Longitudinal speed of sound, Poisson's ratio, mean nearest-neighbour distance and transverse speed of sound for a set of crystals that contain oxygen

This table collects longitudinal speed of sound, Poisson's ratio, mean nearest-neighbour distance and transverse speed of sound for 12 crystals that contain oxygen, each calculated with rigid-ion Morse in LAMMPS 22 Jul 2025.

```
crystal	structure	longitudinal speed of sound (km/s)	Poisson's ratio	mean nearest-neighbour distance (Å)	transverse speed of sound (km/s)
Ba4SiGe3O12	P1	3.523	0.28	1.86	1.9
Zn2CoO3	Imm2	5.801	0.38	1.97	2.5
ZnO	wurtzite	5.909	0.38	1.96	2.6
MgCo2O3	P3m1	6.086	0.38	1.98	2.7
MnCoSn2O6	R3	6.756	0.27	2.03	3.8
ZnSiO3	Amm2	7.155	0.29	1.68	3.9
BaCaZr2O6	Amm2	7.201	0.24	2.20	4.2
BaSrZr2O6	Fm-3m	7.448	0.26	2.26	4.2
Sr2SiGeO6	Pmma	7.721	0.29	2.03	4.2
Mg4Zn3O7	Cm	7.852	0.25	2.10	4.5
MgNiO2	P-3m1	7.974	0.25	2.11	4.6
SiO2	P4_2/mnm	11.093	0.29	1.81	6.0
```

- The largest mean nearest-neighbour distance in the table belongs to BaSrZr2O6, at 2.26 Å, and the smallest to ZnSiO3, at 1.68 Å.
- On the whole, mean nearest-neighbour distance runs against Poisson's ratio: where the Poisson's ratio is higher, the mean nearest-neighbour distance tends to be smaller.
- Compare Zn2CoO3 with ZnSiO3. Zn2CoO3 has the higher Poisson's ratio, 0.38 against 0.29, and still its mean nearest-neighbour distance of 1.97 Å is larger than the 1.68 Å of ZnSiO3.
- The tendency also fails for MgCo2O3 and Ba4SiGe3O12. Although MgCo2O3 has the higher Poisson's ratio of the two (0.38 versus 0.28), its mean nearest-neighbour distance is larger: 1.98 Å against 1.86 Å.